Below are the band gaps for 6 crystals with the rutile structure, calculated with mTASK as implemented in VASP. These calculations start from structures that had already been relaxed with r2SCAN. Unlike the other columns, the mean atomic mass is simply worked out from the formula.

\begin{tabular}{lrr}
\hline
crystal & band gap (eV) & mean atomic mass (u) \\
\hline
CaGe2 & 0.000 & 61.8 \\
TiSe2 & 0.000 & 68.6 \\
PbO2 & 0.000 & 79.7 \\
TiS2 & 0.206 & 37.3 \\
TiO2 & 2.875 & 26.6 \\
CaC2 & 3.442 & 21.4 \\
\hline
\end{tabular}

On the whole, a larger band gap goes along with a lower mean atomic mass in this set. The series TiO2 2.875 eV, TiS2 0.206 eV, TiSe2 0.000 eV changes only one element, moving down a group, and the band gap decreases each time.